Density and volume per atom across crystals of two elements

The rows hold 11 crystals of two elements. Their density and volume per atom are calculated values, obtained with PW91 in SIESTA 5.4.2. Unlike the other values, mean atomic mass is taken directly from the formula. Measured volumes are usually slightly smaller than those from PW91. So its densities are slightly too low.

| crystal | structure | density (g/cm³) | mean atomic mass (u) | volume per atom (Å³) |
|---|---|---|---|---|
| PtS | P4_2/mmc | 9.82 | 113.57 | 19.20 |
| Nb3Sn | Pm-3n | 8.70 | 99.36 | 18.96 |
| Sc5Sn3 | P6_3/mcm | 5.09 | 72.61 | 23.68 |
| ZnTe | zinc blende | 5.49 | 96.49 | 29.16 |
| AlRh | NiAs type | 7.52 | 64.95 | 14.35 |
| Ag4Bi | Ccce | 9.61 | 128.09 | 22.14 |
| FeS2 | Pnnm | 4.82 | 39.99 | 13.79 |
| SrF2 | fluorite | 4.16 | 41.87 | 16.70 |
| VN | rock salt | 6.14 | 32.47 | 8.78 |
| HfH2 | fluorite | 11.35 | 60.17 | 8.80 |
| TaNb3 | Pm-3n | 10.24 | 114.92 | 18.63 |

Volume per atom and mean atomic mass go together, as a rule. A larger volume per atom mostly comes with a higher mean atomic mass. One exception is Sc5Sn3. Its volume per atom is larger than that of TaNb3, 23.68 Å³ against 18.63 Å³. Yet its mean atomic mass is lower, 72.61 u against 114.92 u. Compare also ZnTe and PtS. ZnTe has the larger volume per atom: 29.16 Å³, while PtS has 19.20 Å³. Its mean atomic mass is nevertheless lower: 96.49 u, while PtS has 113.57 u. ZnTe has the largest volume per atom in the table, 29.16 Å³. VN has the smallest volume per atom, 8.78 Å³.